Mean nearest-neighbour distance and band gap for a set of crystals that contain barium

Consider 13 crystals that contain barium. For each of them, mean nearest-neighbour distance and band gap were calculated with PBEsol, using CP2K 2026.2, and the results are collected in the table.

| crystal | structure | mean nearest-neighbour distance (Å) | band gap (eV) |
|---|---|---|---|
| Ba3Nb2O8 | R-3m | 2.033 | 4.413 |
| Ba2Nb2O7 | Cmc2_1 | 2.052 | 2.634 |
| BaSrTi2O6 | R3m | 2.061 | 2.112 |
| Ba2VInO6 | Fm-3m | 2.121 | 1.677 |
| Ba2ZrGeO6 | Fm-3m | 2.160 | 3.385 |
| BaGaO2F | P4/mmm | 2.165 | 0.492 |
| Ba2ZrTaO6 | P4/mmm | 2.209 | 0.000 |
| BaCaSn2O6 | P4/mmm | 2.231 | 0.544 |
| BaTaAsO2 | P4/mmm | 2.357 | 0.000 |
| BaTiS3 | Amm2 | 2.522 | 0.000 |
| BaSrAl8 | P4/mmm | 2.827 | 0.000 |
| BaIn2AgIr | I4mm | 2.856 | 0.000 |
| BaAgSb | P6_3/mmc | 3.079 | 0.000 |

Next, set band gap against mean nearest-neighbour distance. On the whole, the crystals with a larger band gap are those with a smaller mean nearest-neighbour distance. Ba2ZrGeO6 runs against this trend. Its band gap is larger than that of BaSrTi2O6 (3.385 eV against 2.112 eV), yet its mean nearest-neighbour distance is larger (2.160 Å against 2.061 Å). Averaged over the 9 crystals that contain oxygen, the band gap comes to 1.695 eV, compared with 0.000 eV for the rest.